We start from 10 crystals of space group P4/nmm. For each of them the table gives the elastic constant C13, maximum zone-centre phonon frequency without LO shift and density, calculated at the PET-MAD-S 1.6 level with UPET. A calculation like this cannot show that a crystal can be made, and some of the crystals listed have so far existed only on paper.

```
crystal  C13 (GPa)  max. phonon at Γ, no LO shift (cm⁻¹)  density (g/cm³)
ZrPdPb2         56                                 146.5            11.28
NaAgSe          27                                 171.2             5.30
BaCdBiF         29                                 213.0             7.35
CaCdBiF         34                                 221.6             6.94
BaGaGeF         32                                 262.9             5.57
TaRuGe         144                                 268.5            12.25
BaScGeF         34                                 268.8             4.44
WMoSi4          77                                 447.2             8.16
TiWN           148                                 553.5            11.37
SrRuN2          84                                 734.5             6.20
```

In most cases, the crystal with the higher elastic constant C13 also has the higher density. Compare BaScGeF with BaCdBiF. Although BaScGeF has the higher elastic constant C13 of the two (34 GPa against 29 GPa), its density of 4.44 g/cm³ is lower than the 7.35 g/cm³ of BaCdBiF.